What follows are the calculated density and mean nearest-neighbour distance of 14 crystals of space group Fmm2. The method was PET-OMat-S, and the program was UPET 0.3.1. The mean atomic mass is not a computed result. It follows directly from each formula.

```
crystal       mean atomic mass (u)  density (g/cm³)  mean nearest-neighbour distance (Å)
Li2VSe2                      44.55            3.583                               2.5233
Ca2Zr2S3O3                   40.68            3.699                               2.2656
Si4GeSn3                     67.64            4.298                               2.5070
CoCu2SnS4                    54.12            4.547                               2.3033
Cs2Ag2IBr5                  100.80            4.569                               2.8752
Li2La2GaIn11                101.53            6.684                               3.1875
NbWMoSi6                     60.13            7.132                               2.6341
Tl4SeS3                     124.08            7.237                               2.8248
CuPd5As2P2                   80.74            7.376                               2.4053
CoNiCu                       60.39            8.925                               2.4173
CoNi2Cu3Rh2                  71.60            9.784                               2.5442
Fe3PtB2                      64.04           10.594                               2.2132
TaW2Mo2                     148.11           15.023                               2.7378
Cu3W4                       132.29           15.104                               2.6055
```

The mean nearest-neighbour distance is largest for Li2La2GaIn11 (3.1875 Å) and smallest for Fe3PtB2 (2.2132 Å). Crystals with a higher mean atomic mass tend to have a larger mean nearest-neighbour distance as well.

CuPd5As2P2 and NbWMoSi6 go against this tendency. CuPd5As2P2 has the higher mean atomic mass, 80.74 u against 60.13 u. Yet its mean nearest-neighbour distance is smaller, 2.4053 Å against 2.6341 Å. Fe3PtB2 and Li2VSe2 likewise do not fit. The mean atomic mass of Fe3PtB2 (64.04 u) is higher than that of Li2VSe2 (44.55 u). The mean nearest-neighbour distance of Fe3PtB2 (2.2132 Å) is nevertheless smaller than that of Li2VSe2 (2.5233 Å).